Elastic constant C44 and Young's modulus of crystals of three elements

Using MACE with MACE-MPA-0, we computed the elastic constant C44 and Young's modulus of 8 crystals of three elements. The table gives the values.

```
crystal            C44 (GPa)  Young's modulus (GPa)
Hf2AlNi2 (P4/mbm)      74.25                  145.2
TaVC (P-3m1)           83.34                  295.4
ZrMoN2 (P4/mmm)        57.44                  247.3
Mg2ZnAg3 (R-3m)        24.80                   76.4
TiNiGe (P4/nmm)        55.25                  140.2
TiCdPd2 (P4/mmm)       54.12                   87.7
TaW3Si8 (I4/mmm)      174.60                  456.5
BaSrPt10 (P6/mmm)      66.83                  164.3
```

At the top of the range for Young's modulus was TaW3Si8 with 456.5 GPa. At the bottom was Mg2ZnAg3 with 76.4 GPa. As a tendency, a higher elastic constant C44 went with a higher Young's modulus in this table. Comparing Hf2AlNi2 with ZrMoN2 gave an exception. Hf2AlNi2 had a higher elastic constant C44, 74.25 GPa against 57.44 GPa, and still a Young's modulus that was lower, 145.2 GPa against 247.3 GPa.